This table lists surface energy and density of states near the Fermi level for 11 films with (001) faces, all calculated with r2SCAN in the unnamed code.

| crystal | crystal structure | film | surface energy (J/m²) | DOS within 0.2 eV of the Fermi level (states/eV per atom) |
|---|---|---|---|---|
| W2MoSi6(001) | C2/m | 8.9 Å | 2.92 | 0.413 |
| Ti2N(001) | rutile | 4.5 Å | 2.83 | 0.964 |
| TiW(001) | P2_1/m | 5.1 Å | 2.59 | 1.665 |
| Co2MoB4(001) | Immm | 12.3 Å | 2.54 | 0.363 |
| Ta2C(001) | Fd-3m | 8.8 Å | 2.44 | 0.605 |
| PtSi(001) | Pnma | 14.8 Å | 1.60 | 0.307 |
| Ni3Se4(001) | C2/m | 5.3 Å | 0.71 | 0.753 |
| AuSn4(001) | Ccce | 13.0 Å | 0.46 | 0.407 |
| Sn4S5(001) | I4/m | 11.1 Å | 0.21 | 0.443 |
| Ta4InTe4Se4(001) | F-43m | 11.2 Å | 0.21 | 0.388 |
| Te(001) | Pm-3m | 16.0 Å | 0.19 | 0.590 |

The highest density of states near the Fermi level in the table belongs to TiW(001), at 1.665 states/eV per atom, and the lowest to PtSi(001), at 0.307 states/eV per atom. There's no obvious trend connecting density of states near the Fermi level with surface energy in these data. W2MoSi6(001) and AuSn4(001) show that matching density of states near the Fermi level doesn't mean matching surface energy: 0.413 states/eV per atom and 0.407 states/eV per atom for density of states near the Fermi level, but 2.92 J/m² and 0.46 J/m² for surface energy.